For 8 crystals that contain chromium, the density, mean nearest-neighbour distance and maximum atomic spin moment were calculated with PBE. The calculations were run in VASP, and the results are collected in the table. The mean atomic mass is derived from the formula of each crystal rather than calculated.

| crystal | structure | mean atomic mass (u) | density (g/cm³) | mean nearest-neighbour distance (Å) | max. spin moment of an atom (μB) |
|---|---|---|---|---|---|
| NaCrN2 | I-42d | 25.8 | 3.2 | 1.96 | 1.1 |
| CrSi | P2_13 | 40.0 | 5.5 | 2.31 | 0.4 |
| CrInO3 | Pna2_1 | 43.0 | 6.5 | 2.03 | 2.8 |
| Cr2CdS4 | spinel | 49.2 | 4.2 | 2.44 | 2.9 |
| BaCrO2 | P4/mmm | 55.3 | 5.8 | 2.20 | 3.0 |
| CrTeC | Pmn2_1 | 63.9 | 6.9 | 2.09 | 2.3 |
| CrCuAsI | R3m | 79.3 | 5.8 | 2.45 | 3.1 |
| CrNiTe2 | R3m | 91.5 | 5.8 | 2.54 | 3.3 |

Crystals with a larger maximum atomic spin moment tend to have a higher mean atomic mass as well. An exception is found for Cr2CdS4 and CrTeC: the maximum atomic spin moment of Cr2CdS4 is larger (2.9 μB against 2.3 μB), yet its mean atomic mass is lower (49.2 u against 63.9 u).